# Computed electron affinity and band gap of films that contain selenium

We calculated the electron affinity and band gap of 16 films that contain selenium with HSEsol in VASP 6.6.1. The table gives the values. The calculations started from crystal structures that had been relaxed with r2SCAN.

| crystal | crystal structure | film | electron affinity (eV) | band gap (eV) |
|---|---|---|---|---|
| InCuSe2(110) | I-42d | 8.1 Å | 4.2 | 1.5 |
| NaCrSe2(11-20) | R-3m | 7.3 Å | 4.2 | 1.0 |
| MgZn3CdSe5(100) | Imm2 | 8.2 Å | 3.7 | 2.7 |
| HfSiSe(100) | P4/nmm | 7.2 Å | 4.6 | 0.2 |
| Cd5TeSe2S2(100) | I-4m2 | 6.5 Å | 3.9 | 2.0 |
| InAgSe2(110) | I-42d | 4.3 Å | 3.8 | 2.8 |
| InCuSeS(010) | Cc | 11.9 Å | 4.3 | 1.5 |
| MgZnSe2(10-10) | R-3m | 4.4 Å | 4.1 | 0.9 |
| GeSn2Te2Se(11-20) | P3m1 | 8.5 Å | 4.0 | 1.1 |
| Cd2Hg3Te3Se2(010) | Cm | 4.6 Å | 3.6 | 2.2 |
| Pb5Se2S3(010) | Immm | 12.2 Å | 3.2 | 1.7 |
| Zn5TeSeS3(010) | Imm2 | 5.9 Å | 3.4 | 2.3 |
| GeSnTeSe(11-20) | R3m | 8.4 Å | 4.0 | 1.2 |
| MgCdSe2(11-20) | R-3m | 7.9 Å | 4.3 | 1.4 |
| ZnHgTeSe(11-20) | R3m | 6.5 Å | 4.2 | 1.7 |
| Cd2Pb3Se5(010) | C2/m | 9.0 Å | 3.6 | 1.6 |

The electron affinity and the band gap mostly ran in opposite directions: crystals with a larger electron affinity generally showed a smaller band gap. The tendency did not hold for InAgSe2(110) and Pb5Se2S3(010). Although the electron affinity of InAgSe2(110) was larger (3.8 eV, compared with 3.2 eV), its band gap came out larger (2.8 eV, compared with 1.7 eV). Averaged over the 4 crystals that contain sulfur, the electron affinity was 3.7 eV. For the other crystals, the mean was 4.0 eV.